### Band gap and mean nearest-neighbour distance of crystals that contain oxygen

Table 1 lists the band gap and mean nearest-neighbour distance of 8 crystals that contain oxygen, calculated at the PBEsol+SOC level with VASP.

| crystal | structure | band gap (eV) | mean nearest-neighbour distance (Å) |
|---|---|---|---|
| AlAgO2 | P6_3/mmc | 1.56 | 1.962 |
| RbTaO3 | cubic perovskite | 1.83 | 2.181 |
| HfO2 | P4_2/nmc | 4.57 | 2.056 |
| SiO2 | Fd-3m | 5.47 | 1.610 |
| HfO2 | fluorite | 3.73 | 2.174 |
| ThO2 | fluorite | 4.33 | 2.407 |
| TaAgO3 | cubic perovskite | 1.59 | 2.142 |
| SnO2 | Fd-3m | 1.61 | 1.914 |

No clear relation between mean nearest-neighbour distance and band gap is apparent in this table. For RbTaO3 and HfO2 (fluorite), the mean nearest-neighbour distance is nearly identical (2.181 Å, 2.174 Å), while the band gap differs clearly (1.83 eV, 3.73 eV). At 5.47 eV, the band gap of SiO2 is the largest in the table. That of AlAgO2, 1.56 eV, is the smallest.